The table lists band gap and minimum optical phonon frequency for 15 crystals that contain potassium. All values were calculated with PBEsol in the unnamed plane-wave code.

| crystal | structure | band gap (eV) | min. optical phonon at Γ (cm⁻¹) |
|---|---|---|---|
| KClO3 | P2_1/m | 5.386 | 54.00 |
| KNaTa2Se6 | P4/mmm | 0.000 | −36.90 |
| K2ZnCdBi2 | P-6m2 | 0.000 | −29.33 |
| KNbWO6 | Imma | 2.838 | −136.07 |
| KLuCdH6 | P3m1 | 0.606 | −828.79 |
| K4PbP2 | R-3m | 0.000 | −120.14 |
| KLaSn2O6 | P4/mmm | 1.494 | 39.41 |
| KLaMoO4 | P4/nmm | 0.000 | 52.71 |
| K4PCl | R-3m | 0.000 | 58.35 |
| KZnInH6 | P-6m2 | 1.162 | −255.75 |
| K2ZnCdSb2 | P-6m2 | 0.000 | 20.54 |
| RbKNb2O6 | P4/mmm | 1.494 | −224.24 |
| KIn2TlC2 | P-6m2 | 0.000 | 33.27 |
| KMnCoAs2 | I-4m2 | 0.000 | 110.39 |
| KLaHfO4 | P4/nmm | 3.380 | 41.14 |

At the top of the range in minimum optical phonon frequency stands KMnCoAs2 with 110.39 cm⁻¹. At the bottom stands KLuCdH6 with −828.79 cm⁻¹. The minimum optical phonon frequency and the band gap of these crystals vary independently, as far as the table shows. A mean minimum optical phonon frequency of −279.19 cm⁻¹ holds for the 3 crystals that contain cadmium, against −31.99 cm⁻¹ for the rest. Phonon frequencies are listed below, with imaginary frequencies shown as negative values. A structure with any of these is not stable in the form given.